The table lists the maximum shift of a host atom and defect formation energy of 9 point defects in crystals that contain osmium, as calculated at the PET-MAD-S 1.6 level with UPET.

| crystal | crystal structure | defect | max. shift of a host atom (Å) | defect formation energy (eV) |
|---|---|---|---|---|
| Cd3Os4Si3 | C2/m | Cd vacancy (next to 4 Cd and 8 Os), cell of 29 atoms | 1.1 | 0.561 |
| Zr2CuOs | P4/mmm | Os vacancy, cell of 31 atoms | 0.1 | 1.598 |
| Li2IrOsO6 | R-3 | Ir vacancy, cell of 39 atoms | 1.3 | 1.734 |
| Al4RuOs | C2/m | Al vacancy (next to 9 Al, 3 Os and 2 Ru), cell of 35 atoms | 0.3 | 2.106 |
| Os | hcp | Os vacancy, cell of 35 atoms | 0.0 | 3.134 |
| CsOs2O6 | Fd-3m | Cs vacancy, cell of 35 atoms | 0.2 | 3.659 |
| OsB2 | Pmmn | B interstitial, cell of 25 atoms | 0.1 | 3.661 |
| TiOsP | P-62m | P vacancy (next to 3 Os and 6 Ti), cell of 26 atoms | 0.4 | 3.794 |
| ThOsSi3 | I4mm | Th-on-Os antisite, cell of 25 atoms | 1.6 | 4.565 |

The extremes of the defect formation energy are given by the Th-on-Os antisite in ThOsSi3 with 4.565 eV at the upper end and by the Cd vacancy in Cd3Os4Si3 with 0.561 eV at the lower end. Within this table, the maximum shift of a host atom shows no recognisable trend with the defect formation energy.